## Table of minimum direct gap, density and formation energy for crystals of space group P2_1/c

For 6 crystals of space group P2_1/c, the minimum direct gap, density and formation energy were calculated with PBE using Quantum ESPRESSO and are given below.

```json
[
  {"crystal": "Hg3Cl2O2", "minimum direct gap (eV)": 0.4, "density (g/cm³)": 7.976, "formation energy (eV/atom)": -0.435},
  {"crystal": "CaBeS4", "minimum direct gap (eV)": 2.1, "density (g/cm³)": 2.620, "formation energy (eV/atom)": -0.786},
  {"crystal": "TiGeO4", "minimum direct gap (eV)": 1.5, "density (g/cm³)": 4.993, "formation energy (eV/atom)": -2.271},
  {"crystal": "HfTiO4", "minimum direct gap (eV)": 2.2, "density (g/cm³)": 6.852, "formation energy (eV/atom)": -3.224},
  {"crystal": "Y2ZrHgO6", "minimum direct gap (eV)": 2.5, "density (g/cm³)": 6.163, "formation energy (eV/atom)": -2.796},
  {"crystal": "La2MgTiO6", "minimum direct gap (eV)": 3.3, "density (g/cm³)": 5.939, "formation energy (eV/atom)": -3.262}
]
```

The highest formation energy in the table is found for Hg3Cl2O2 (-0.435 eV/atom), the lowest for La2MgTiO6 (-3.262 eV/atom). A higher formation energy is in general accompanied by a smaller minimum direct gap. An exception is formed by CaBeS4 and TiGeO4: CaBeS4 has the higher formation energy (-0.786 eV/atom against -2.271 eV/atom), yet its minimum direct gap is larger (2.1 eV against 1.5 eV).